The following table contains calculated values: the elastic constant C33 and density of 12 crystals of space group P4/mmm, obtained with MACE-MPA-0 in MACE 0.3.16.

<table>
<tr><th>crystal</th><th>C33 (GPa)</th><th>density (g/cm³)</th></tr>
<tr><td>TaNbMo6</td><td>517.6</td><td>10.813</td></tr>
<tr><td>Co2RhMo</td><td>407.1</td><td>10.350</td></tr>
<tr><td>TiTaC2</td><td>693.2</td><td>9.834</td></tr>
<tr><td>TaNiSi2</td><td>288.8</td><td>9.171</td></tr>
<tr><td>FeCoNi6</td><td>314.6</td><td>8.754</td></tr>
<tr><td>Al2Co9Ge</td><td>201.0</td><td>8.013</td></tr>
<tr><td>La2InCu</td><td>53.4</td><td>6.881</td></tr>
<tr><td>Ba2NbSbO6</td><td>170.6</td><td>6.253</td></tr>
<tr><td>LaYAl2O6</td><td>338.6</td><td>5.870</td></tr>
<tr><td>Ti2AlCo</td><td>198.3</td><td>5.230</td></tr>
<tr><td>Li6IClO2</td><td>58.9</td><td>2.925</td></tr>
<tr><td>Ca3AlN3</td><td>108.2</td><td>2.718</td></tr>
</table>

The elastic constant C33 ranges from 53.4 GPa for La2InCu to 693.2 GPa for TiTaC2. In general, a higher density goes together with a higher elastic constant C33. Not every pair follows this pattern. For Al2Co9Ge the density is 8.013 g/cm³ and for LaYAl2O6 it is 5.870 g/cm³, so Al2Co9Ge has the higher density, yet the elastic constant C33 of Al2Co9Ge, 201.0 GPa, is lower than the 338.6 GPa of LaYAl2O6. For the 3 crystals that contain tantalum, the elastic constant C33 averages 499.9 GPa, against 205.6 GPa for the other crystals.